The table collects calculated Debye temperature, elastic constant C12 and minimum direct gap for 10 crystals that contain cadmium. The method was r2SCAN, and the program VASP.

```
crystal            structure  elastic Debye temperature (K)  C12 (GPa)  minimum direct gap (eV)
In2CdSe4              spinel                         200.50         55                      0.8
ZrCdCu2Se4             I-42m                         184.49         58                      1.1
Cd6Se5S                   R3                         184.93         46                      1.2
Cd4SeS3                 P3m1                         205.05         50                      1.3
MgCdSe2                P-3m1                         243.69         53                      1.4
CaCdO2                P4/mmm                         487.47         90                      1.8
MgCdO2                P4/mmm                         519.73         97                      2.7
CdCN2                   R-3m                         315.20         62                      2.8
Mg3CdO4                Pm-3m                         668.70        106                      3.9
KCdF3       cubic perovskite                         315.66         34                      5.6
```

- No crystal in the table exceeds KCdF3 in minimum direct gap, which reaches 5.6 eV there, and none falls below In2CdSe4, at 0.8 eV.
- On the whole, the Debye temperature is higher where the minimum direct gap is larger, though the tendency is not without exceptions.
- Compare CdCN2 with CaCdO2. The minimum direct gap of CdCN2 is 2.8 eV, that of CaCdO2 1.8 eV, and yet the Debye temperature of CdCN2 (315.20 K) is lower than that of CaCdO2 (487.47 K).
- The comparison of KCdF3 with MgCdO2 provides a further case. For KCdF3 the minimum direct gap is 5.6 eV, which is larger than the 2.7 eV found for MgCdO2, and yet the Debye temperature of KCdF3, at 315.66 K, is lower than that of MgCdO2, at 519.73 K.
- Dividing the table into the 5 crystals that contain selenium and those that do not gives mean minimum direct gap values of 1.2 eV and 3.4 eV respectively.